## Crystals of space group P2_1 that contain germanium compared by lattice parameter a and formation energy

The table below lists 16 crystals of space group P2_1 that contain germanium with their lattice parameter a and formation energy, all of them calculated with PET-OMat-S in UPET 0.3.1.

| crystal | a (Å) | formation energy (eV/atom) |
|---|---|---|
| SiGe5 | 5.9733 | 0.157 |
| CoReGe2 | 4.8211 | 0.003 |
| CrCoGe2 | 4.7464 | −0.075 |
| MnFeGe2 | 4.7295 | −0.115 |
| RuMoGe2 | 4.9603 | −0.163 |
| NbMnGe2 | 5.0166 | −0.194 |
| PdMoGe2 | 4.9862 | −0.201 |
| Mo2SiGe | 4.9341 | −0.228 |
| FePdSiGe | 4.7455 | −0.284 |
| CoPdSiGe | 4.6586 | −0.296 |
| NiPdSiGe | 4.5495 | −0.310 |
| PdRuGe2 | 4.9452 | −0.321 |
| CoIrSiGe | 4.6426 | −0.364 |
| NiRuSiGe | 4.6750 | −0.391 |
| Pt2SiGe | 4.9483 | −0.431 |
| Pd4Si3Ge | 5.7210 | −0.503 |

If you run down the column, SiGe5 has the highest formation energy at 0.157 eV/atom, and Pd4Si3Ge has the lowest at −0.503 eV/atom. As far as this table goes, the formation energy and the lattice parameter a have no clear connection.